Films that contain lanthanum: mean nearest-neighbour distance and work function

Below are 11 films that contain lanthanum. Their mean nearest-neighbour distance and work function were calculated using PBE as implemented in SIESTA 5.4.2.

| crystal | crystal structure | film | mean nearest-neighbour distance (Å) | work function (eV) |
|---|---|---|---|---|
| LaAu(110) | – | 10 Å, La at the surface | 3.1305 | 2.155 |
| SrLaNi4Si4(100) | – | 8 Å, Sr at the surface | 2.4339 | 3.278 |
| LaTiSi2(110) | Pmn2_1 | 10.1 Å | 2.6040 | 2.936 |
| Ca2LaY(0001) | – | 9 Å, Ca at the surface | 3.5543 | 1.776 |
| LaNi2Si2(100) | – | 8 Å, La at the surface | 2.4352 | 3.480 |
| Sr6CaLa(111) | – | 14 Å, La at the surface | 3.8847 | 1.298 |
| SrLa(11-20) | WC type | 7.7 Å | 3.7374 | 1.337 |
| LaCo2B2(100) | I4/mmm | 3.6 Å | 2.0902 | 3.305 |
| CaLaNi4Si4(100) | – | 8 Å, Ca at the surface | 2.4146 | 3.767 |
| LaPd2Ge2(100) | I4/mmm | 4.4 Å | 2.6126 | 3.828 |
| LaYAu2(110) | – | 10 Å, Y at the surface | 3.0418 | 2.773 |

The mean nearest-neighbour distance ranges from 2.0902 Å for LaCo2B2(100) to 3.8847 Å for Sr6CaLa(111). In most cases a crystal with a larger work function has a smaller mean nearest-neighbour distance. The tendency does not hold for LaPd2Ge2(100) against SrLaNi4Si4(100): the work function is larger for LaPd2Ge2(100) (3.828 eV against 3.278 eV), whereas its mean nearest-neighbour distance is larger (2.6126 Å against 2.4339 Å).